# Crystals of space group P4/mmm that contain bromine, calculated band gap and volume per atom

For 10 crystals of space group P4/mmm that contain bromine, we calculated the band gap and volume per atom with PBE, using VASP. The results are collected in the table below.

```
crystal        band gap (eV)  volume per atom (Å³)
Cs2TlBiBr6             0.000                  44.2
NaSnIBr2               0.224                  42.2
Rb2CaSnBr6             1.275                  39.2
CsKBr2                 3.823                  38.3
Cs2CdPbBr2Cl4          1.869                  35.6
MgCuBiBr               0.000                  24.8
MgCuSbBr               0.000                  23.4
MgCuAsBr               0.000                  20.1
MgCuPBr                0.000                  18.9
LuBi2BrO4              1.457                  17.5
```

- At the top of the range in volume per atom sits Cs2TlBiBr6 with 44.2 Å³, and at the bottom LuBi2BrO4 with 17.5 Å³.
- The volume per atom does not follow the band gap in any clear way in this set.
- For MgCuPBr 18.9 Å³, MgCuAsBr 20.1 Å³, MgCuSbBr 23.4 Å³, MgCuBiBr 24.8 Å³, where one element moves down a group, the volume per atom rises at every step.